The table covers 7 lithium-doped crystals that contain silver. Each row gives change in volume per atom and distance to the site's neighbours as calculated with PBEsol, using VASP.

```
crystal	crystal structure	defect	change in volume (%)	mean distance to neighbours (Å)
AlCoAg	P3m1	Li-doped, cell of 27 atoms	-0.757	2.7694
TiAg	P4/nmm	Li-doped, cell of 32 atoms	-0.313	2.8766
Mg3InAg4	R-3m	Li-doped, cell of 32 atoms	0.145	3.0377
Al2CuAg	P4mm	Li-doped, cell of 32 atoms	-0.642	2.7703
Cu3Ag2Se4	P-43m	Li-doped, cell of 36 atoms	-1.691	2.3386
Cu2Ag	P-3m1	Li-doped, cell of 27 atoms	-1.507	2.6578
Al3CuAg	P3m1	Li-doped, cell of 30 atoms	-0.691	2.6574
```

I see a tendency for the change in volume per atom to be larger in crystals whose distance to the site's neighbours is larger. Li-doped AlCoAg and Li-doped Al3CuAg go against this: Li-doped AlCoAg has the larger distance to the site's neighbours (2.7694 Å against 2.6574 Å), yet its change in volume per atom is smaller, -0.757 % against -0.691 %. Of all the crystals here, Li-doped Mg3InAg4 comes out with the largest distance to the site's neighbours (3.0377 Å), while Li-doped Cu3Ag2Se4 has the smallest (2.3386 Å).